# Calculated density and formation energy, crystals that contain copper

The following table holds density and formation energy of 11 crystals that contain copper, as computed with WC in SIESTA 5.4.2.

```
crystal              density (g/cm³)  formation energy (eV/atom)
NiCu (R-3m)                      9.4                        0.02
CuSeS (Pca2_1)                   5.6                       -0.17
CuO (P4_2/mmc)                   6.2                       -0.59
MgCuAg (Imma)                    6.6                       -0.10
CuInS2 (R3m)                     4.8                       -0.46
AlCuC2O6 (R-3)                   3.9                       -1.68
Cs2ScCuBr6 (P4/mmm)              4.7                       -1.71
CaCuSe2 (P4/mmm)                 4.9                       -0.90
GaCu6Sn (P-3m1)                  9.1                       -0.05
Cu2AgAu3Sn2 (Pm)                12.7                       -0.03
FeCu2SnS4 (Fmm2)                 4.6                       -0.35
```

NiCu has the highest formation energy in the table, at 0.02 eV/atom, and Cs2ScCuBr6 the lowest, at -1.71 eV/atom. The table shows the formation energy mostly following the density: higher density, higher formation energy. CaCuSe2 and FeCu2SnS4 do not fit the tendency. With the higher density (4.9 g/cm³ against 4.6 g/cm³), CaCuSe2 still has the lower formation energy (-0.90 eV/atom against -0.35 eV/atom).